The table below gives calculated surface energy and mean nearest-neighbour distance for 9 films that contain aluminium, obtained with PET-OMAD-S+D3(BJ) as implemented in UPET.

| crystal | crystal structure | film | surface energy (J/m²) | mean nearest-neighbour distance (Å) |
|---|---|---|---|---|
| GaAlN2(100) | Pmn2_1 | 4.8 Å | 2.6 | 1.838 |
| Al2GaInN4(010) | Cm | 4.8 Å | 2.3 | 1.873 |
| AlGaO3(0001) | R-3 | 8.8 Å | 1.5 | 1.850 |
| TaAlO4(110) | C2/m | 7.2 Å | 1.2 | 1.791 |
| Al3As2P(11-20) | P3m1 | 5.9 Å | 1.2 | 2.382 |
| Al3Ga2As3P2(100) | Imm2 | 8.0 Å | 1.1 | 2.359 |
| Al4SbAsP2(010) | Cm | 10.1 Å | 1.0 | 2.382 |
| Al3SbAsP(010) | Cm | 8.2 Å | 1.0 | 2.402 |
| AlIn2AsP2(11-20) | P3m1 | 8.2 Å | 0.9 | 2.442 |

In most cases, the entries with a higher surface energy are those with a smaller mean nearest-neighbour distance. The trend does not hold for Al2GaInN4(010) and TaAlO4(110). Although Al2GaInN4(010) has the higher surface energy of the two (2.3 J/m² versus 1.2 J/m²), its mean nearest-neighbour distance of 1.873 Å is larger than that of TaAlO4(110) (1.791 Å). Averaged over the 5 entries that contain phosphorus, the surface energy is 1.0 J/m², compared with 1.9 J/m² for the rest.